This table holds calculated electron affinity, ionisation energy and minimum direct gap for 11 films that contain silicon. The calculations were done in GPAW at the HSE06@PBE level. Before these calculations, all structures were relaxed with PBEsol.

```
crystal        crystal structure                               film  electron affinity (eV)  ionisation energy (eV)  minimum direct gap (eV)
ZrSiC2(11-20)             P6_3mc                              6.7 Å                    2.31                     4.0                    1.692
HfSiC2(11-20)             P6_3mc                              8.4 Å                    2.76                     4.0                    1.256
Si3GeSn2(010)               Imm2                    8.3 Å, H-capped                    3.41                     4.7                    1.317
SiGe2(11-20)                P3m1                    7.9 Å, H-capped                    3.07                     4.9                    1.835
Si3Ge(11-20)                P3m1                    7.7 Å, H-capped                    2.92                     5.2                    2.720
SiSn(11-20)                 P3m1                    4.2 Å, H-capped                    2.72                     5.3                    2.613
Si3Br(0001)                    –  10 Å, H-capped, Br at the surface                    4.14                     5.5                    1.941
SiC(10-10)              wurtzite                   10.7 Å, H-capped                    1.83                     5.5                    4.055
MgSiN2(11-20)               P3m1                              6.2 Å                    2.67                     5.9                    3.181
Si3N4(0001)               P6_3/m                              7.3 Å                    3.34                     6.7                    3.346
MgSiO3(100)                 C2/m                             18.5 Å                    2.67                     9.1                    6.578
```

On the whole, a larger minimum direct gap goes together with a higher ionisation energy in this table. The tendency does not hold for Si3Ge(11-20) and Si3Br(0001). With 2.720 eV against 1.941 eV, Si3Ge(11-20) has the larger minimum direct gap, but with 5.2 eV against 5.5 eV, its ionisation energy is lower. The largest minimum direct gap in the table belongs to MgSiO3(100), at 6.578 eV. The smallest belongs to HfSiC2(11-20), at 1.256 eV.